## Band gap, volume per atom, density and formation energy for a set of crystals of space group R3m

Listed below are 11 crystals of space group R3m. For each, the band gap, volume per atom, density and formation energy were obtained by calculation with r2SCAN+D3(BJ) in VASP.

\begin{tabular}{lrrrr}
\hline
crystal & band gap (eV) & volume per atom (Å³) & density (g/cm³) & formation energy (eV/atom) \\
\hline
Al2SeS & 1.6 & 23.21 & 3.0 & -0.92 \\
GaIn3Se2S2 & 0.9 & 26.59 & 5.0 & -0.68 \\
NaGaSeS & 0.8 & 19.75 & 4.3 & -0.97 \\
AgBiPCl & 0.8 & 23.35 & 6.8 & -0.29 \\
Bi3SbTe6 & 0.6 & 34.37 & 7.3 & -0.23 \\
Bi4Te3S3 & 0.6 & 30.21 & 7.2 & -0.38 \\
SbAsTe2Se & 0.5 & 28.51 & 6.2 & -0.11 \\
Zn2In2S5 & 0.4 & 21.74 & 4.4 & -0.83 \\
ReTeS & 0.0 & 20.63 & 9.3 & -0.08 \\
Pt8Te7Se & 0.0 & 22.42 & 11.7 & -0.37 \\
InAuIN & 0.0 & 21.38 & 8.8 & 0.36 \\
\hline
\end{tabular}

The density and the band gap tend to move in opposite directions across the table. A counterexample is provided by AgBiPCl and Zn2In2S5. The density is 6.8 g/cm³ for AgBiPCl and 4.4 g/cm³ for Zn2In2S5, so that of AgBiPCl is higher. The band gap is 0.8 eV for AgBiPCl and 0.4 eV for Zn2In2S5, so that of AgBiPCl is larger.

Not all of these crystals are necessarily accessible in practice. Calculations of this kind do not settle the question, and some of the crystals exist only on paper.